Below are the minimum direct gap, effective electron mass and effective hole mass of 6 single layers, all calculated in VASP at the PBEsol level.

```
crystal,minimum direct gap (eV),electron mass (mₑ),hole mass (mₑ)
PbSb2Te4,1.0,0.09,0.247
BiSb5Te7Se2,0.8,0.11,0.334
Sb2Te2S,0.8,0.12,0.317
WMoO4,1.8,0.41,0.751
MgSn3O4,2.7,0.53,8.552
TiGeO3,2.0,3.00,1.164
```

Of all entries, MgSn3O4 has the largest effective hole mass, at 8.552 mₑ, while PbSb2Te4 has the smallest, at 0.247 mₑ. Crystals with a larger effective hole mass mostly have a larger effective electron mass as well.

BiSb5Te7Se2 goes against this: its effective hole mass is larger than that of Sb2Te2S (0.334 mₑ against 0.317 mₑ), yet its effective electron mass is smaller (0.11 mₑ against 0.12 mₑ). Averaged over the 3 crystals that contain tellurium, the effective hole mass is 0.299 mₑ, against 3.489 mₑ for the remainder.